For 16 crystals of space group C2/c, the band gap and formation energy listed in the table are results of calculations carried out with GPAW 26.7.0 at the PBEsol level. The mean atomic mass requires no calculation, since it is fixed by the formula of each crystal.

\begin{tabular}{lrrr}
\hline
crystal & mean atomic mass (u) & band gap (eV) & formation energy (eV/atom) \\
\hline
K3Bi2 & 107 & 0.00 & -0.35 \\
CdSn2TeSe2 & 106 & 0.00 & -0.38 \\
NaNiSe2 & 60 & 0.00 & -0.47 \\
InAgO & 80 & 0.00 & -0.30 \\
ZnBe2 & 28 & 0.00 & 0.12 \\
AlInSe2 & 75 & 0.00 & -0.64 \\
CaPb2O5 & 67 & 0.48 & -1.39 \\
K2Sb4S7 & 61 & 1.11 & -0.58 \\
VPO5 & 23 & 1.26 & -2.18 \\
Y2InN3 & 56 & 1.35 & -1.18 \\
CaSn2O5 & 45 & 1.64 & -2.01 \\
CeHfO4 & 64 & 1.94 & -3.46 \\
Cd2HgF6 & 60 & 1.98 & -1.92 \\
CaGe2O5 & 33 & 2.70 & -2.16 \\
Sr2ScTaO6 & 50 & 3.41 & -3.28 \\
CaSi2O5 & 22 & 4.94 & -2.92 \\
\hline
\end{tabular}

At one end of the range of formation energies stands ZnBe2 with 0.12 eV/atom, at the other CeHfO4 with -3.46 eV/atom. The data suggest that the band gap is generally smaller in crystals whose formation energy is higher. One departure from the trend concerns Cd2HgF6 and VPO5. Although the formation energy of Cd2HgF6 is higher, at -1.92 eV/atom compared with -2.18 eV/atom, its band gap is larger, 1.98 eV against 1.26 eV.